The layer spacing and energy above the bulk of sheets that contain hafnium

This table lists the layer spacing and energy above the bulk of 13 sheets that contain hafnium. All values were calculated with SevenNet-0+D3(BJ) in SevenNet 0.13.0.

```
crystal	form	layer spacing (Å)	energy above the bulk (J/m²)
Hf3TiS8	2 layers	5.6892	0.45
ZrHfSn2S8	2 layers	5.7074	0.36
ZrHf2S6	2 layers	5.7308	0.44
HfS2	3 layers	5.7369	0.44
ZrHf4S10	2 layers	5.7386	0.44
Hf2SnS6	2 layers	5.7559	0.38
Hf3SeS5	2 layers	5.7950	0.44
HfSnSe2S2	2 layers	5.8297	0.35
HfSeS	5 layers	5.8416	0.46
ZrHf2Se4S2	2 layers	5.9261	0.44
ZrHf3Se8	2 layers	6.0212	0.47
HfSe2	4 layers	6.0364	0.47
HfIN	2 layers	10.4003	0.34
```

Look at the energy above the bulk and layer spacing columns side by side. No clear trend appears in this set. Compare two groups. Group one: the 3 crystals that contain tin, with a mean energy above the bulk of 0.36 J/m². Group two: the rest, with 0.44 J/m².